## Computed mean nearest-neighbour distance, effective electron mass and minimum direct gap for single layers

The table lists the mean nearest-neighbour distance, effective electron mass and minimum direct gap of 15 single layers, calculated with r2SCAN in VASP 6.6.1.

```json
[
  {"crystal": "BiTeI", "mean nearest-neighbour distance (Å)": 3.13, "electron mass (mₑ)": 0.209, "minimum direct gap (eV)": 2.19},
  {"crystal": "HgSnBi4Te8", "mean nearest-neighbour distance (Å)": 3.02, "electron mass (mₑ)": 0.114, "minimum direct gap (eV)": 0.49},
  {"crystal": "ScBi2SbTe6", "mean nearest-neighbour distance (Å)": 2.97, "electron mass (mₑ)": 0.250, "minimum direct gap (eV)": 1.45},
  {"crystal": "BiSb5Te7Se2", "mean nearest-neighbour distance (Å)": 2.96, "electron mass (mₑ)": 0.130, "minimum direct gap (eV)": 0.99},
  {"crystal": "PbCl2", "mean nearest-neighbour distance (Å)": 2.92, "electron mass (mₑ)": 0.440, "minimum direct gap (eV)": 4.13},
  {"crystal": "ZnI2", "mean nearest-neighbour distance (Å)": 2.85, "electron mass (mₑ)": 0.388, "minimum direct gap (eV)": 2.76},
  {"crystal": "HgI2", "mean nearest-neighbour distance (Å)": 2.84, "electron mass (mₑ)": 0.461, "minimum direct gap (eV)": 2.21},
  {"crystal": "In3BiTe3Se3", "mean nearest-neighbour distance (Å)": 2.78, "electron mass (mₑ)": 0.517, "minimum direct gap (eV)": 0.86},
  {"crystal": "SnBiSbS4", "mean nearest-neighbour distance (Å)": 2.77, "electron mass (mₑ)": 0.179, "minimum direct gap (eV)": 1.05},
  {"crystal": "Ge2Bi2S5", "mean nearest-neighbour distance (Å)": 2.72, "electron mass (mₑ)": 0.166, "minimum direct gap (eV)": 0.99},
  {"crystal": "InBr3", "mean nearest-neighbour distance (Å)": 2.70, "electron mass (mₑ)": 0.698, "minimum direct gap (eV)": 3.60},
  {"crystal": "ScBiSb2S6", "mean nearest-neighbour distance (Å)": 2.57, "electron mass (mₑ)": 0.286, "minimum direct gap (eV)": 1.82},
  {"crystal": "HfSn3S8", "mean nearest-neighbour distance (Å)": 2.56, "electron mass (mₑ)": 0.342, "minimum direct gap (eV)": 1.63},
  {"crystal": "Ga3In3Te2Se4", "mean nearest-neighbour distance (Å)": 2.55, "electron mass (mₑ)": 0.195, "minimum direct gap (eV)": 1.66},
  {"crystal": "MgSn3O4", "mean nearest-neighbour distance (Å)": 2.09, "electron mass (mₑ)": 0.761, "minimum direct gap (eV)": 3.11}
]
```

No crystal in the table exceeds PbCl2 in minimum direct gap, at 4.13 eV, and none falls below HgSnBi4Te8, at 0.49 eV. Crystals with a larger minimum direct gap tend to have a larger effective electron mass as well. The trend does not hold for BiTeI relative to In3BiTe3Se3. The minimum direct gap is larger for BiTeI (2.19 eV) than for In3BiTe3Se3 (0.86 eV), while the effective electron mass is smaller for BiTeI (0.209 mₑ) than for In3BiTe3Se3 (0.517 mₑ). The 8 crystals that contain bismuth have a mean minimum direct gap of 1.23 eV, the others one of 2.73 eV.